Density, minimum direct gap and formation energy of crystals that contain titanium

For 18 crystals that contain titanium, we calculate the density, minimum direct gap and formation energy with PBEsol, running the calculations in VASP 6.6.1, and collect the results in the table below. One column, the mean atomic mass, stands apart: the formula determines it, not the calculations.

| crystal | structure | density (g/cm³) | minimum direct gap (eV) | mean atomic mass (u) | formation energy (eV/atom) |
|---|---|---|---|---|---|
| Ti2NiPtSn2 | R3m | 8.937 | 1.01 | 97.82 | -0.7129 |
| Ti3GeO8 | Cmmm | 4.698 | 1.46 | 28.69 | -2.7853 |
| Ba3HfTi2O9 | P4mm | 6.939 | 1.91 | 55.35 | -3.2965 |
| Zr3TiO8 | R-3m | 5.970 | 2.09 | 37.46 | -3.3562 |
| Ti2SnPb3O9 | Pm | 8.408 | 2.18 | 65.34 | -2.1010 |
| CdTiO3 | Pmc2_1 | 6.306 | 2.37 | 41.65 | -2.3390 |
| Mg2TiGeO6 | P4/mmm | 4.186 | 2.42 | 26.51 | -2.2224 |
| TiGe2SnO6 | P4mm | 5.271 | 2.43 | 40.78 | -1.7601 |
| HfTiO4 | P-42_1m | 7.088 | 2.45 | 48.39 | -3.3696 |
| SrTiSnPbO6 | P4mm | 7.225 | 2.61 | 55.74 | -2.3629 |
| NaTi2BiO6 | C2/m | 4.621 | 2.81 | 42.37 | -2.4759 |
| MgTiGeO5 | Amm2 | 4.220 | 2.91 | 28.10 | -2.5446 |
| Ca2ZrTiO6 | P4mm | 4.019 | 3.03 | 31.52 | -3.2577 |
| Ca2TiSnO6 | R3m | 4.595 | 3.15 | 34.27 | -2.7196 |
| Ca2TiSnO6 | I4/m | 4.814 | 3.15 | 34.27 | -2.7796 |
| ZrHfTi2O8 | I-4 | 6.485 | 3.31 | 41.12 | -3.3764 |
| Zr3TiO8 | I-42m | 5.694 | 3.48 | 37.46 | -3.4435 |
| YScTi2O7 | C2 | 3.758 | 3.83 | 31.05 | -3.4056 |

Where the mean atomic mass is higher, the density tends to be higher too. The trend does not hold for NaTi2BiO6 and Zr3TiO8 (R-3m). The mean atomic mass of NaTi2BiO6 (42.37 u) exceeds that of Zr3TiO8 (R-3m) (37.46 u), while the density of NaTi2BiO6 (4.621 g/cm³) is lower than the 5.970 g/cm³ of Zr3TiO8 (R-3m). Extra space outweighs the extra mass. Each atom of NaTi2BiO6 takes up 15.225 Å³, each atom of Zr3TiO8 (R-3m) only 10.419 Å³, so NaTi2BiO6 ends up less dense despite its heavier atoms, because density is mean atomic mass over volume per atom. Ti2NiPtSn2 has the highest density in the table, 8.937 g/cm³, while YScTi2O7 has the lowest, 3.758 g/cm³. Among the crystals, 3 contain calcium. Their mean density is 4.476 g/cm³, against 5.987 g/cm³ for all the others.